This table covers 17 films that contain titanium. For each crystal it gives work function and surface energy, as calculated with PBE in the unnamed plane-wave code.

| crystal | crystal structure | film | work function (eV) | surface energy (J/m²) |
|---|---|---|---|---|
| TiWO4(001) | P-42_1m | 11.6 Å | 3.87 | 1.315 |
| Ti3Au(111) | Cu3Au type | 13.9 Å | 4.22 | 1.788 |
| TiNbInC(11-20) | P-6m2 | 7.9 Å | 3.59 | 2.150 |
| Zr3TiN2(010) | Amm2 | 15.4 Å | 3.35 | 2.145 |
| ZrTiSi3Ge(100) | C2 | 6.6 Å | 4.07 | 1.569 |
| ZrTi2N3(010) | Immm | 8.8 Å | 2.60 | 1.278 |
| TiS(10-10) | NiAs type | 8.5 Å | 3.89 | 1.076 |
| TiPt8(001) | I4/mmm | 3.9 Å | 5.47 | 2.016 |
| TiAl6Mo(010) | C2/m | 5.7 Å | 4.38 | 1.831 |
| TiNb3O8(010) | Cmmm | 3.5 Å | 5.24 | 1.006 |
| TiAl4(11-20) | R-3m | 8.8 Å | 3.70 | 1.224 |
| TiAl2(010) | Cmmm | 6.1 Å | 4.25 | 1.574 |
| ZrTi7N4(010) | Amm2 | 10.5 Å | 3.57 | 2.257 |
| TiNbSiGe(010) | Cm | 9.1 Å | 4.18 | 1.667 |
| Ti2Si3Ge(100) | C2 | 8.5 Å | 4.20 | 1.671 |
| Ti2Mo2CN(100) | I-4m2 | 8.5 Å | 3.87 | 1.902 |
| TiTaC2(110) | P4/mmm | 13.3 Å | 3.79 | 1.530 |

Sorting the table by the work function does not bring the surface energies into any clear order. The crystals TiS(10-10) and Ti2Mo2CN(100) have nearly the same work function, 3.89 eV and 3.87 eV. Their surface energy differs clearly, with 1.076 J/m² for TiS(10-10) and 1.902 J/m² for Ti2Mo2CN(100).